**Crystals with the cubic Laves structure, density of states near the Fermi level and lattice parameter a from calculation**

The density of states near the Fermi level and lattice parameter a of 6 crystals with the cubic Laves structure were calculated with SCAN in GPAW 26.7.0 and are tabulated below.

```
crystal  DOS within 0.2 eV of the Fermi level (states/eV per atom)  a (Å)
CaIn2                                                        0.459   8.58
CaGa2                                                        0.431   7.87
YAl2                                                         0.527   7.85
LuAl2                                                        0.549   7.68
ScAl2                                                        0.553   7.56
ZrZn2                                                        1.228   7.30
```

The density of states near the Fermi level broadly runs against the lattice parameter a: crystals whose lattice parameter a is larger mostly have a lower density of states near the Fermi level. CaIn2 departs from this: its lattice parameter a is larger than that of CaGa2 (8.58 Å against 7.87 Å), yet its density of states near the Fermi level is higher (0.459 states/eV per atom against 0.431 states/eV per atom). The largest lattice parameter a, 8.58 Å, belongs to CaIn2, the smallest, 7.30 Å, to ZrZn2.